## Table of surface energy and mean nearest-neighbour distance for films that contain oxygen

This page collects the surface energy and mean nearest-neighbour distance of 12 films that contain oxygen, as calculated with rigid-ion Morse in LAMMPS.

```
crystal	crystal structure	film	surface energy (J/m²)	mean nearest-neighbour distance (Å)
MgZn3O4(010)	Cm	8.2 Å	1.271	1.94
GeO2(100)	P4_2/mnm	4.4 Å	2.054	1.76
Li2O(111)	antifluorite	7.9 Å	0.650	1.99
MgZnO2(010)	Cm	5.0 Å	1.276	1.93
Al2O3(0001)	R-3c	13.1 Å	2.733	1.77
ZnO(10-10)	wurtzite	11.4 Å	1.224	1.93
MgZn4O5(110)	I4/mmm	6.4 Å	1.026	2.08
ZnGeO3(11-20)	R3c	10.2 Å	1.949	1.85
TiO2(100)	P4_2/mnm	9.2 Å	1.845	1.88
TiGeO4(100)	P-42_1m	4.6 Å	1.906	1.79
MnZnO2(11-20)	P-6m2	3.6 Å	0.980	2.03
BaSrO2(11-20)	P-6m2	7.3 Å	0.960	2.51
```

A higher surface energy tends to go with a smaller mean nearest-neighbour distance, although not in every case. One exception is MgZn4O5(110) against Li2O(111): MgZn4O5(110) has the higher surface energy (1.026 J/m² against 0.650 J/m²), yet its mean nearest-neighbour distance is larger, at 2.08 Å compared with 1.99 Å. Taking only the 3 crystals that contain germanium, the mean surface energy is 1.970 J/m². For the others it is 1.329 J/m². Of all the entries, Al2O3(0001) comes out with the highest surface energy (2.733 J/m²) and Li2O(111) with the lowest surface energy (0.650 J/m²).